**Crystals of four elements: computed formation energy and volume per atom**

For 8 crystals of four elements, the formation energy and volume per atom were computed with PBE in CP2K. The table shows them. The mean atomic mass in the table is not a calculated result. It follows from the formula.

\begin{tabular}{lrrr}
\hline
crystal & mean atomic mass (u) & formation energy (eV/atom) & volume per atom (Å³) \\
\hline
ZrTi2WO8 (Pmmm) & 41.57 & -2.74 & 11.580 \\
CaZr2PbO6 (P4/mmm) & 52.57 & -2.79 & 14.547 \\
Hf2Ge3SnN8 (Pm) & 57.55 & -0.38 & 14.940 \\
TiSiPb2O6 (Fm-3m) & 58.63 & -2.07 & 11.517 \\
Zn2Hg3Se2S3 (Cm) & 98.67 & -0.42 & 25.548 \\
PdIr3Si3Ge (Pm) & 105.00 & -0.53 & 15.044 \\
TiTaAlW (F-43m) & 109.91 & -0.11 & 16.421 \\
HfSiGeTe6 (P2) & 116.09 & -0.03 & 49.370 \\
\hline
\end{tabular}

Crystals with a larger volume per atom mostly have a higher formation energy as well, though not without exceptions. CaZr2PbO6 and TiSiPb2O6 go against this. The volume per atom of CaZr2PbO6 is larger (14.547 Å³ against 11.517 Å³), but its formation energy is lower (−2.79 eV/atom against −2.07 eV/atom). HfSiGeTe6 has the largest volume per atom in the table (49.370 Å³). The smallest volume per atom belongs to TiSiPb2O6 (11.517 Å³).

PBE usually gives volumes slightly larger than measured, and so densities slightly too low.